## Density of states near the Fermi level, net spin moment per atom, volume per atom and degree of spin polarisation near the Fermi level across crystals of three elements

The table lists density of states near the Fermi level, net spin moment per atom, volume per atom and degree of spin polarisation near the Fermi level for 10 crystals of three elements. All values were calculated with PBEsol in VASP 6.6.1.

```
crystal           DOS within 0.2 eV of the Fermi level (states/eV per atom)  net moment per atom (μB)  volume per atom (Å³)  degree of spin polarisation (%)
VCo4Ni5 (P4/mmm)                                                        1.4                       0.8                  10.8                               70
HfMnB (P-62m)                                                           0.6                       0.5                  12.0                               26
CoNiPd2 (Pmm2)                                                          1.1                       0.8                  12.7                               73
CoCuPt2 (P2/m)                                                          1.2                       0.6                  13.3                               67
VPtSi (P6_3/mmc)                                                        0.9                       0.1                  13.5                                8
V2Zn5In (C222)                                                          0.6                       0.6                  15.2                               40
CdCoS2 (R3m)                                                            0.6                       0.5                  19.5                                4
GdTiGe (I4/mmm)                                                         0.9                       2.9                  20.7                                8
FeBiBr (Pmn2_1)                                                         0.7                       0.7                  22.1                               48
PrSbTe (P4/nmm)                                                         2.6                       0.6                  28.3                               92
```

The volume per atom and the degree of spin polarisation near the Fermi level show no clear relation in this table.